**Films with (11-20) faces: electron affinity, minimum direct gap and ionisation energy**

The 9 films with (11-20) faces in the table below are compared by their electron affinity, minimum direct gap and ionisation energy. Every entry is a calculated value, obtained with optB88-vdW as implemented in SIESTA. The crystal structures used here had previously been relaxed with PBEsol.

```
crystal          crystal structure                    film  electron affinity (eV)  minimum direct gap (eV)  ionisation energy (eV)
MgSe(11-20)               wurtzite                   6.3 Å                   3.250                     2.97                   6.219
AlBN2(11-20)                     –  9 Å, Al at the surface                   2.578                     2.76                   5.333
SrCa4S5(11-20)                R-3m                   6.1 Å                   2.408                     1.37                   3.776
TlBiTeSe(11-20)                R3m                   4.4 Å                   3.606                     1.34                   4.873
ZnSiN2(11-20)                  R3m                   7.6 Å                   4.269                     1.33                   5.604
GaBP2(11-20)                  P3m1                   7.0 Å                   4.210                     1.25                   5.214
ZrSiC2(11-20)                  R3m                   6.6 Å                   2.866                     0.85                   3.570
Ga2InAs3(11-20)               P3m1                   6.2 Å                   4.664                     0.74                   5.047
GeTe(11-20)                    R3m                   6.2 Å                   4.279                     0.71                   4.812
```

Of all the entries, MgSe(11-20) shows the largest minimum direct gap and GeTe(11-20) the smallest: 2.97 eV against 0.71 eV. As a rule, though not without exceptions, the minimum direct gap falls as the electron affinity rises.

One departure from the rule concerns MgSe(11-20) and SrCa4S5(11-20). Although MgSe(11-20) has the larger electron affinity (3.250 eV, compared with 2.408 eV), its minimum direct gap of 2.97 eV is larger than the 1.37 eV of SrCa4S5(11-20). One more counterexample is found in TlBiTeSe(11-20) and ZrSiC2(11-20). Even though TlBiTeSe(11-20) has the larger electron affinity of the two (3.606 eV versus 2.866 eV), the minimum direct gap of TlBiTeSe(11-20) is larger, at 1.34 eV compared with 0.85 eV.